r2SCAN calculations performed in the unnamed plane-wave code provide the Young's modulus, Debye temperature and longitudinal speed of sound of the 15 crystals that contain lanthanum collected here.

```
crystal,structure,Young's modulus (GPa),elastic Debye temperature (K),longitudinal speed of sound (km/s)
La4ZrHf3O14,R-3m,237.36,484,6.329
LaNbO4,P2/c,151.01,431,6.083
LaYNb2O8,C2,140.61,431,5.959
LaWO4,Cmmm,140.64,363,5.724
LaScFeBiO6,R3,163.18,426,5.478
LaP,rock salt,118.41,335,5.267
LaSc2S4Br,P4/mmm,45.91,254,5.082
LaSc2S4I,P4/mmm,43.62,237,4.800
LaAl,CsCl type,78.99,276,4.342
LaGa3,Cu3Au type,87.73,271,4.090
La4BiSb3,Pm-3m,79.01,220,3.820
La4Bi3Sb,Pm-3m,75.62,201,3.520
LaPtBi,half-Heusler,91.78,197,3.481
LaBi,rock salt,75.15,194,3.411
AcLa7,Fm-3m,29.88,131,2.421
```

- The highest Debye temperature in the table belongs to La4ZrHf3O14 (484 K), the lowest Debye temperature to AcLa7 (131 K).
- A higher Debye temperature is, for most entries, accompanied by a higher longitudinal speed of sound.
- This does not apply to every pair. LaAl has a higher Debye temperature than LaSc2S4Br (276 K and 254 K) and nevertheless a lower longitudinal speed of sound (4.342 km/s and 5.082 km/s).
- A further deviation concerns LaGa3. Its Debye temperature is higher than that of LaSc2S4I (271 K against 237 K), but its longitudinal speed of sound is nevertheless lower, at 4.090 km/s compared with 4.800 km/s for LaSc2S4I.
- Averaged over the 5 crystals that contain oxygen, the Debye temperature is 427 K. For the remaining crystals the mean is 232 K.